Volume per atom and lattice parameter c for crystals of space group Cc that contain arsenic

Below are 8 crystals of space group Cc that contain arsenic with their volume per atom and lattice parameter c. Each value was computed in MACE at the MACE-MPA-0+D3(BJ) level.

| crystal | volume per atom (Å³) | c (Å) |
|---|---|---|
| Al3AsP2 | 20.935 | 6.75 |
| Ga3AsP2 | 21.072 | 6.76 |
| GaAl3As4 | 22.806 | 6.95 |
| ZnSnAsP | 23.847 | 7.05 |
| Al3InAs4 | 24.004 | 7.06 |
| AlIn2As3 | 26.485 | 7.29 |
| In3AsP2 | 26.746 | 7.32 |
| Ga3SbAs2 | 24.710 | 7.91 |

A larger volume per atom usually goes with a larger lattice parameter c in this table. The trend fails for AlIn2As3 against Ga3SbAs2. Volume per atom: 26.485 Å³ and 24.710 Å³. Lattice parameter c: 7.29 Å and 7.91 Å. The lattice parameter c of AlIn2As3 is smaller despite the larger volume per atom. Among the 3 crystals that contain indium, the mean volume per atom is 25.745 Å³. Among the others it is 22.674 Å³. One element changes down a group: Al3AsP2 20.935 Å³, Ga3AsP2 21.072 Å³, In3AsP2 26.746 Å³. The volume per atom rises at each step.